Elastic constant C44, bulk modulus and elastic constant C11, crystals that contain nickel

Listed here are 15 crystals that contain nickel and their elastic constant C44, bulk modulus and elastic constant C11, each value calculated by MACE with MACE-MPA-0.

```json
[
  {"crystal": "GdAl3Ni (I4mm)", "C44 (GPa)": 54.9, "bulk modulus (GPa)": 84.1, "C11 (GPa)": 146},
  {"crystal": "Zn5Cd2Ni5 (P-3m1)", "C44 (GPa)": 39.2, "bulk modulus (GPa)": 98.6, "C11 (GPa)": 158},
  {"crystal": "Al2NiCuRu (I4mm)", "C44 (GPa)": 99.1, "bulk modulus (GPa)": 149.7, "C11 (GPa)": 175},
  {"crystal": "TiNiGe (P4/nmm)", "C44 (GPa)": 55.2, "bulk modulus (GPa)": 145.2, "C11 (GPa)": 189},
  {"crystal": "TiNiSi4 (P4/mmm)", "C44 (GPa)": 90.0, "bulk modulus (GPa)": 135.1, "C11 (GPa)": 214},
  {"crystal": "ErNiRuSi2 (I-4m2)", "C44 (GPa)": 72.1, "bulk modulus (GPa)": 148.6, "C11 (GPa)": 220},
  {"crystal": "FeNi2Pd (I4/mmm)", "C44 (GPa)": 116.1, "bulk modulus (GPa)": 184.8, "C11 (GPa)": 238},
  {"crystal": "MnNi6Pd (P4/mmm)", "C44 (GPa)": 118.1, "bulk modulus (GPa)": 183.9, "C11 (GPa)": 262},
  {"crystal": "HfAlNi6 (P4/mmm)", "C44 (GPa)": 121.4, "bulk modulus (GPa)": 173.5, "C11 (GPa)": 270},
  {"crystal": "Fe2NiCu (P4/mmm)", "C44 (GPa)": 109.5, "bulk modulus (GPa)": 173.2, "C11 (GPa)": 299},
  {"crystal": "Fe3Co2Ni (P-3m1)", "C44 (GPa)": 68.0, "bulk modulus (GPa)": 191.0, "C11 (GPa)": 337},
  {"crystal": "Al3NiIrRu (P3m1)", "C44 (GPa)": 75.8, "bulk modulus (GPa)": 208.1, "C11 (GPa)": 351},
  {"crystal": "Fe2NiCuPt4 (P4/mmm)", "C44 (GPa)": 107.3, "bulk modulus (GPa)": 214.6, "C11 (GPa)": 355},
  {"crystal": "NiRhRu2 (P3m1)", "C44 (GPa)": 108.7, "bulk modulus (GPa)": 264.6, "C11 (GPa)": 506},
  {"crystal": "NiRu2 (P-3m1)", "C44 (GPa)": 100.9, "bulk modulus (GPa)": 246.4, "C11 (GPa)": 508}
]
```

Crystals with a higher bulk modulus mostly have a higher elastic constant C11, with some exceptions. Compare FeNi2Pd and Fe2NiCu. FeNi2Pd has a higher bulk modulus (184.8 GPa vs 173.2 GPa), but its elastic constant C11 is lower: 238 GPa vs 299 GPa. For the 5 crystals that contain ruthenium, mean elastic constant C11 is 352 GPa. For all others it is 247 GPa. NiRu2 has the highest elastic constant C11 at 508 GPa. GdAl3Ni has the lowest elastic constant C11 at 146 GPa.